For 17 crystals that contain lead, the maximum zone-centre phonon frequency without LO shift and mean nearest-neighbour distance given here were calculated with vdW-DF-C09, using SIESTA 5.4.2.

```
crystal	max. phonon at Γ, no LO shift (cm⁻¹)	mean nearest-neighbour distance (Å)
Ba3Al2Pb2 (Immm)	373	3.0920
Pb2TeSe (P3m1)	130	3.0655
MgPb2TeSe2 (P-3m1)	235	2.9845
SrPbCl4 (P4/nmm)	248	2.8498
CdPbSeS (R3m)	209	2.8272
SnPbBr6 (P312)	200	2.7134
Pb2Se3S (Fmm2)	338	2.6292
Si3Pb (P3m1)	442	2.4515
GePb3C2 (Imm2)	467	2.4056
Ba2PbO4 (I4/mmm)	589	2.2812
SrPbH4 (P4/nmm)	1201	2.2326
Sr2PbO4 (I4/mmm)	652	2.2045
ZrSnPb2O6 (P4mm)	773	2.1643
TaPb2BiO6 (Pmna)	744	2.1632
ZrHfPb2O6 (P4mm)	799	2.1531
HfTiPb2O6 (P4/mmm)	806	2.1404
PbTiO3 (P4mm)	571	2.0446
```

As a rule, though with some exceptions, the crystals with the larger mean nearest-neighbour distances have the lower maximum zone-centre phonon frequencies without LO shift. SrPbH4 goes against this trend. Its mean nearest-neighbour distance is larger than that of PbTiO3, 2.2326 Å against 2.0446 Å. Yet its maximum zone-centre phonon frequency without LO shift is higher, 1201 cm⁻¹ against 571 cm⁻¹. With mean nearest-neighbour distances of 2.2326 Å and 2.2045 Å, SrPbH4 and Sr2PbO4 are almost alike in this respect, yet their maximum zone-centre phonon frequencies without LO shift of 1201 cm⁻¹ and 652 cm⁻¹ are clearly apart.